Using Quantum ESPRESSO 7.5 with WC, the minimum direct gaps were calculated for 7 crystals that contain barium. The table below shows what came out. These calculations did not relax the structures themselves. The structures had already been relaxed with r2SCAN. The column with the mean atomic mass is different from the others, because it depends only on the formula and not on any calculation.

\begin{tabular}{lrr}
\hline
crystal & mean atomic mass (u) & minimum direct gap (eV) \\
\hline
BaTi2PbO6 (Amm2) & 53.63 & 2.51 \\
Ba2LiReO6 (Fm-3m) & 56.38 & 2.04 \\
Ba2ZrHfO6 (Fm-3m) & 64.04 & 3.34 \\
Ba3WO6 (R-3) & 69.18 & 3.07 \\
BaSrPt2O6 (P-6m2) & 71.11 & 1.91 \\
Ba4ZrHf3S12 (P-1) & 78.04 & 1.07 \\
BaCd2P2 (P-3m1) & 84.82 & 0.61 \\
\hline
\end{tabular}

Among these crystals, the minimum direct gap is largest for Ba2ZrHfO6, where it reaches 3.34 eV. It is smallest for BaCd2P2, at 0.61 eV. There is a tendency in the table: where the mean atomic mass is higher, the minimum direct gap is usually smaller. It is a tendency, not a strict law, so some crystals may not follow it. Ba2ZrHfO6 does not follow this pattern. Its mean atomic mass of 64.04 u is higher than the 53.63 u of BaTi2PbO6, yet its minimum direct gap, 3.34 eV, is larger than that of BaTi2PbO6 (2.51 eV).